### Table of band gaps, crystals that contain oxygen

We calculated band gaps for 9 crystals that contain oxygen. The runs used PBEsol in GPAW 26.7.0. Results are in the table. All geometries come from a prior relaxation with PBE. Unlike the other columns, mean atomic mass is not a calculated value. It is set by the formula.

```json
[
  {"crystal": "Ba2YTi3O8", "structure": "P4/mmm", "mean atomic mass (u)": 45.4, "band gap (eV)": 0.000},
  {"crystal": "SrNbO3", "structure": "cubic perovskite", "mean atomic mass (u)": 45.7, "band gap (eV)": 0.000},
  {"crystal": "MoTe2O9", "structure": "Cmmm", "mean atomic mass (u)": 41.3, "band gap (eV)": 0.153},
  {"crystal": "Zn2In2O5", "structure": "P6_3/mmc", "mean atomic mass (u)": 48.9, "band gap (eV)": 0.642},
  {"crystal": "Ba2PbO4", "structure": "Pbam", "mean atomic mass (u)": 78.0, "band gap (eV)": 1.084},
  {"crystal": "Ba2TiPbO6", "structure": "Fm-3m", "mean atomic mass (u)": 62.6, "band gap (eV)": 1.143},
  {"crystal": "HfAl2PbO6", "structure": "Imm2", "mean atomic mass (u)": 53.6, "band gap (eV)": 2.936},
  {"crystal": "Y2ScTaO7", "structure": "Cmmm", "mean atomic mass (u)": 46.9, "band gap (eV)": 3.075},
  {"crystal": "HfSiGeO6", "structure": "P2", "mean atomic mass (u)": 41.7, "band gap (eV)": 4.341}
]
```

There is no clear trend between the mean atomic mass and the band gap here.